# Table of formation energy and band gap for crystals of space group C2/m that contain lead

This entry gives formation energy and band gap for 14 crystals of space group C2/m that contain lead. The values come from r2SCAN calculations in VASP.

\begin{tabular}{lrr}
\hline
crystal & formation energy (eV/atom) & band gap (eV) \\
\hline
Pb5SeS4 & -0.675 & 0.696 \\
Ba3Ge2Pb7 & -0.431 & 0.000 \\
GeSn4PbSe6 & -0.400 & 0.000 \\
Pb4Te3S & -0.531 & 1.007 \\
Hg2Pb3Se5 & -0.427 & 0.203 \\
Pb2SeS & -0.674 & 0.694 \\
SnPb5S6 & -0.627 & 0.418 \\
Si3Pb2 & 0.301 & 0.000 \\
Hg2Pb3Te5 & -0.288 & 0.000 \\
Sn2Pb3S5 & -0.560 & 0.165 \\
Pb8Se5S3 & -0.676 & 0.655 \\
Pb2TeO5 & -1.180 & 1.976 \\
MgSn2Pb3Te6 & -0.494 & 0.762 \\
Pb3Se2S & -0.674 & 0.685 \\
\hline
\end{tabular}

Crystals that contain tellurium number 4. On average their band gap is 0.936 eV. For the remaining crystals it is 0.352 eV. Formation energy and band gap tend to move in opposite directions. Where the formation energy is higher, the band gap is mostly smaller. Compare Pb4Te3S with Pb8Se5S3. Pb4Te3S has the higher formation energy (-0.531 eV/atom against -0.676 eV/atom), but its band gap is larger (1.007 eV against 0.655 eV). MgSn2Pb3Te6 against SnPb5S6 is likewise an exception. Formation energy: -0.494 eV/atom for MgSn2Pb3Te6, -0.627 eV/atom for SnPb5S6. Band gap: 0.762 eV for MgSn2Pb3Te6, 0.418 eV for SnPb5S6. So MgSn2Pb3Te6 has the higher formation energy but the larger band gap.